Using PET-OMat-S in UPET, we calculate the elastic constant C11, maximum zone-centre phonon frequency without LO shift and Young's modulus for each of 15 crystals that contain lithium. The table shows the values.

| crystal | structure | C11 (GPa) | max. phonon at Γ, no LO shift (cm⁻¹) | Young's modulus (GPa) |
|---|---|---|---|---|
| LiHg | CsCl type | 61.73 | 243.6 | 58.34 |
| CaLiGa | P-6m2 | 52.67 | 322.7 | 36.77 |
| LiCeBi | half-Heusler | 84.98 | 330.2 | 56.72 |
| Li2MnCoAs2 | P-4m2 | 120.65 | 337.4 | 86.40 |
| Li3Au | Fm-3m | 36.55 | 362.8 | 26.60 |
| Li2InCu | Heusler | 43.69 | 375.5 | 37.97 |
| Li3Au5 | P3m1 | 82.99 | 393.8 | 31.50 |
| Li3Ge2 | P4/mbm | 48.35 | 396.5 | 46.88 |
| LiCu2 | CdI2 type | 150.30 | 410.5 | 76.33 |
| Li2NiCuO4 | I-4m2 | 246.83 | 552.1 | 190.51 |
| Li6CS | P-6m2 | 63.20 | 561.2 | 36.96 |
| Li3Ni3RuO8 | R-3m | 205.71 | 625.2 | 115.03 |
| Li4MoO4 | I4/m | 122.09 | 716.3 | 88.11 |
| LiCdAsO4 | I-4 | 69.06 | 762.2 | 43.90 |
| Li2TaPO6 | R3 | 326.26 | 904.1 | 317.85 |

Li3Au gives the lowest Young's modulus we find in this table, 26.60 GPa, while Li2TaPO6 gives the highest Young's modulus, 317.85 GPa. Crystals with a higher Young's modulus mostly have a higher elastic constant C11 as well. The tendency does not hold for Li3Ge2 and Li3Au5. Although Li3Ge2 has the higher Young's modulus of the two, 46.88 GPa against 31.50 GPa, its elastic constant C11 of 48.35 GPa is lower than the 82.99 GPa of Li3Au5. Among the crystals that contain oxygen, 5 in all, the mean Young's modulus is 151.08 GPa. For the rest it is 49.45 GPa.